## Calculated formation energy and mean nearest-neighbour distance for crystals of space group Amm2

Here we have 13 crystals of space group Amm2, and the table gives their formation energy and mean nearest-neighbour distance as we calculate them with PBEsol in GPAW.

| crystal | formation energy (eV/atom) | mean nearest-neighbour distance (Å) |
|---|---|---|
| GeSnPb6 | 0.0998 | 3.080 |
| La2Hg3Pt3 | -0.6421 | 2.886 |
| Al11Ga | 0.0076 | 2.827 |
| Al11In | 0.0505 | 2.820 |
| La2Zn3Pt3 | -0.6444 | 2.706 |
| Ti3Al8Mo | -0.3684 | 2.685 |
| Ta2Co5Ir | -0.3270 | 2.493 |
| V2AsP | -0.7052 | 2.397 |
| Li4SiGeP4 | -0.1630 | 2.376 |
| SbSe2F | -0.4567 | 2.363 |
| Hf2NbSnO8 | -2.7837 | 2.045 |
| NbGe2SbO6 | -1.5748 | 1.944 |
| TaSbO5 | -2.0615 | 1.927 |

- Of all these crystals, TaSbO5 shows the smallest mean nearest-neighbour distance at 1.927 Å, while GeSnPb6 reaches 3.080 Å, the largest mean nearest-neighbour distance here.
- If we compare any two crystals, the one with the larger mean nearest-neighbour distance most often has the higher formation energy as well.
- Compare La2Hg3Pt3 with Li4SiGeP4. With 2.886 Å against 2.376 Å, La2Hg3Pt3 has the larger mean nearest-neighbour distance, yet its formation energy of -0.6421 eV/atom comes out lower than the -0.1630 eV/atom we find for Li4SiGeP4.